# Calculated maximum atomic spin moment and density of states near the Fermi level for crystals of the NiAs type

This table covers maximum atomic spin moment and density of states near the Fermi level for 6 crystals of the NiAs type. The numbers come from calculations. They were run in GPAW with PBE.

| crystal | max. spin moment of an atom (μB) | DOS within 0.2 eV of the Fermi level (states/eV per atom) |
|---|---|---|
| CoIr | 1.56 | 1.390 |
| CoRh | 1.95 | 1.371 |
| ZnCo | 1.44 | 1.049 |
| CoCu | 1.62 | 0.907 |
| FeO | 3.52 | 0.595 |
| CrSe | 3.33 | 0.578 |

Among these crystals, CoIr has the highest density of states near the Fermi level. CrSe has the lowest one. The density of states near the Fermi level and the maximum atomic spin moment tend to move in opposite directions. A higher density of states near the Fermi level usually comes with a smaller maximum atomic spin moment. Not every pair fits. CoIr has the higher density of states near the Fermi level, 1.390 states/eV per atom compared with 1.049 states/eV per atom for ZnCo. Its maximum atomic spin moment, 1.56 μB, is larger than the 1.44 μB of ZnCo.